### Crystals of space group Pm-3n: density, band gap and volume per atom

We calculated the density, band gap and volume per atom for 8 crystals of space group Pm-3n, using PBE in the unnamed plane-wave code, and collected the results in the table that follows. The mean atomic mass isn't a result of the calculations. It follows directly from the formula. Keep in mind that PBE usually overestimates volumes slightly, so the densities it gives are slightly too low.

| crystal | density (g/cm³) | band gap (eV) | volume per atom (Å³) | mean atomic mass (u) |
|---|---|---|---|---|
| Ir | 21.1 | 0.0 | 15.11 | 192 |
| Hf | 13.1 | 0.0 | 22.60 | 178 |
| Ni | 8.7 | 0.0 | 11.14 | 59 |
| GaN | 4.8 | 1.5 | 14.41 | 42 |
| MgS | 1.6 | 3.0 | 28.40 | 28 |
| AlN | 2.6 | 2.6 | 12.92 | 20 |
| BN | 2.8 | 4.5 | 7.29 | 12 |
| B | 2.9 | 0.0 | 6.14 | 11 |

The series BN 4.5 eV, AlN 2.6 eV, GaN 1.5 eV swaps a single element for the next one down its group, and the band gap goes down each time. On the whole, the higher the density, the smaller the band gap, as a rule rather than without fail. The tendency does not hold for every pair. GaN has the higher density (4.8 g/cm³ against 2.9 g/cm³ for B), yet its band gap of 1.5 eV is larger than that of B, at 0.0 eV. The 3 crystals that contain nitrogen have a mean band gap of 2.9 eV, while the others average 0.6 eV.